Each row is one of 8 films that contain iron. The columns give the net spin moment per atom, density of states near the Fermi level and work function. These are calculated values (vdW-DF-C09, SIESTA 5.4.2). Structure relaxation was a separate step. It used another method, PBEsol.

| crystal | crystal structure | film | net moment per atom (μB) | DOS within 0.2 eV of the Fermi level (states/eV per atom) | work function (eV) |
|---|---|---|---|---|---|
| Mn3Fe3Sn2(0001) | – | 8 Å, Fe at the surface | 1.3 | 0.985 | 4.553 |
| Al5Fe2Ni7(110) | – | 14 Å, Fe at the surface | 0.5 | 0.646 | 4.515 |
| FeGe(10-10) | P6/mmm | 9.9 Å | 0.8 | 0.678 | 4.343 |
| FeNi(001) | C2/m | 8.5 Å | 1.7 | 0.896 | 3.944 |
| FeNi3(111) | Cu3Au type | 6.0 Å | 1.2 | 0.989 | 5.085 |
| FeMoSi2(001) | P2_1 | 4.7 Å | 0.6 | 0.902 | 3.870 |
| Fe2O3(10-11) | R-3c | 7.8 Å | 0.8 | 0.675 | 5.098 |
| LaFeSi(100) | P4/nmm | 4.0 Å | 0.3 | 0.426 | 2.619 |

The net spin moment per atom spans from 0.3 μB for LaFeSi(100) to 1.7 μB for FeNi(001). As a rule, a larger net spin moment per atom comes with a higher density of states near the Fermi level. There may be exceptions. Not all crystals follow it. FeNi(001) has a larger net spin moment per atom than FeNi3(111), 1.7 μB versus 1.2 μB. Its density of states near the Fermi level, however, is lower: 0.896 states/eV per atom versus 0.989 states/eV per atom.